In the table below are the volume per atom and longitudinal speed of sound of 13 crystals of two elements. These values were not taken from elsewhere but calculated by us with PET-OMat-S in UPET.

| crystal | structure | volume per atom (Å³) | longitudinal speed of sound (km/s) |
|---|---|---|---|
| CrFe3 | P-6m2 | 10.6 | 5.987 |
| Fe4N | Pm-3m | 10.8 | 4.845 |
| FeNi5 | Pmmm | 10.9 | 5.871 |
| WN | wurtzite | 11.9 | 5.546 |
| NiPd | WC type | 13.3 | 4.948 |
| WSi2 | I4/mmm | 13.7 | 6.651 |
| Al3Rh5 | Cmmm | 13.8 | 5.816 |
| TiMo3 | Fm-3m | 15.7 | 5.722 |
| Ti3Mo | Fm-3m | 16.4 | 4.602 |
| CdO | wurtzite | 17.1 | 4.410 |
| FePb2 | rutile | 24.3 | 3.324 |
| Sc2Se3 | Immm | 24.8 | 4.321 |
| CaLi2 | P6_3/mmc | 27.7 | 4.098 |

In most cases, the crystals whose volume per atom is larger are those whose longitudinal speed of sound is lower. This tendency does not hold everywhere. WSi2 has a larger volume per atom than Fe4N (13.7 Å³ against 10.8 Å³), yet its longitudinal speed of sound of 6.651 km/s is higher than the 4.845 km/s of Fe4N.